Here we compare 20 fluorine interstitials by their maximum shift of a host atom and maximum gap near the Fermi level. Every value comes from a PBEsol calculation in VASP 6.6.1.

| crystal | crystal structure | defect | max. shift of a host atom (Å) | max. gap near the Fermi level (eV) |
|---|---|---|---|---|
| CrF3 | R-3c | F interstitial, cell of 33 atoms | 0.486 | 0.5 |
| SnO2 | P4_2/mnm | F interstitial, cell of 25 atoms | 0.364 | 0.5 |
| ZnCdHgS3 | P3m1 | F interstitial, cell of 25 atoms | 0.111 | 0.6 |
| GaP | R-3m | F interstitial, cell of 29 atoms | 0.665 | 0.8 |
| CrGaO3 | R32 | F interstitial, cell of 41 atoms | 0.234 | 0.8 |
| Al3Ga2As5 | R3m | F interstitial, cell of 31 atoms | 0.391 | 0.9 |
| GeSn3O8 | Pmmm | F interstitial, cell of 25 atoms | 0.877 | 0.9 |
| Ga2AsP | R3m | F interstitial, cell of 29 atoms | 0.127 | 1.0 |
| HfSiC2 | R3m | F interstitial, cell of 29 atoms | 0.088 | 1.3 |
| CaTe | rock salt | F interstitial, cell of 33 atoms | 0.333 | 1.4 |
| ZnWO4 | P2/c | F interstitial, cell of 25 atoms | 0.724 | 1.6 |
| BeCdSeS | Pmm2 | F interstitial, cell of 33 atoms | 1.588 | 1.6 |
| TiNF | I4_1md | F interstitial, cell of 31 atoms | 1.272 | 1.7 |
| Si2GeN4 | Imma | F interstitial, cell of 29 atoms | 0.107 | 1.8 |
| NaAuF4 | I4/mcm | F interstitial, cell of 25 atoms | 0.259 | 1.9 |
| NaLiNb2O6 | R3 | F interstitial, cell of 41 atoms | 1.332 | 2.0 |
| PbF2 | Pnma | F interstitial, cell of 25 atoms | 1.238 | 3.3 |
| LiAlO2 | R-3m | F interstitial, −0.75% biaxial strain in the (0001) plane, cell of 29 atoms | 0.446 | 4.7 |
| B2O3 | P3_121 | F interstitial, cell of 46 atoms | 0.676 | 5.1 |
| AlF3 | ReO3 type | F interstitial, cell of 33 atoms | 0.031 | 7.1 |

The mean maximum gap near the Fermi level reaches 4.2 eV in the 3 crystals that contain aluminium and 1.6 eV in the remaining crystals. We find no obvious pattern linking the maximum gap near the Fermi level to the maximum shift of a host atom across the table.